Table of effective electron mass and band gap for crystals of three elements

For 17 crystals of three elements I computed effective electron mass and band gap at the GLLB-SC level in GPAW 26.7.0. The table gives the values. All structures used here had first been relaxed with rev-vdW-DF2.

| crystal | structure | electron mass (mₑ) | band gap (eV) |
|---|---|---|---|
| PtAsF | P3m1 | 0.712 | 0.9 |
| WMoTe4 | P-3m1 | 0.503 | 1.1 |
| Sc2Ge2Te5 | P-3m1 | 0.489 | 1.1 |
| Mo4Se5S3 | Pm | 0.611 | 1.3 |
| WTeSe | Pnnm | 0.438 | 1.3 |
| Ge4Se3S | Cc | 0.262 | 1.4 |
| Ge8Se7S | Cm | 0.258 | 1.4 |
| WMoSe4 | P-6m2 | 0.553 | 1.4 |
| CdSnI4 | C2/m | 0.796 | 2.4 |
| Sn3PbO4 | Cm | 0.343 | 2.6 |
| ZnSnO2 | P4mm | 0.341 | 2.8 |
| SnPbO3 | P4mm | 0.307 | 2.9 |
| GeSn3O4 | C2/m | 0.448 | 2.9 |
| BiIO | P4/nmm | 0.369 | 3.0 |
| SnPbBr4 | C2/m | 0.514 | 3.7 |
| ZnCd2F6 | Immm | 0.470 | 6.1 |
| CdSiCl6 | R3 | 0.842 | 6.2 |

No clear connection between the band gap and the effective electron mass shows up in these results. Among the entries, 3 crystals contain cadmium. Their mean band gap comes to 4.9 eV, while the remaining crystals give 2.0 eV. A pair with similar band gap but distinct effective electron mass is ZnCd2F6 (6.1 eV, 0.470 mₑ) and CdSiCl6 (6.2 eV, 0.842 mₑ).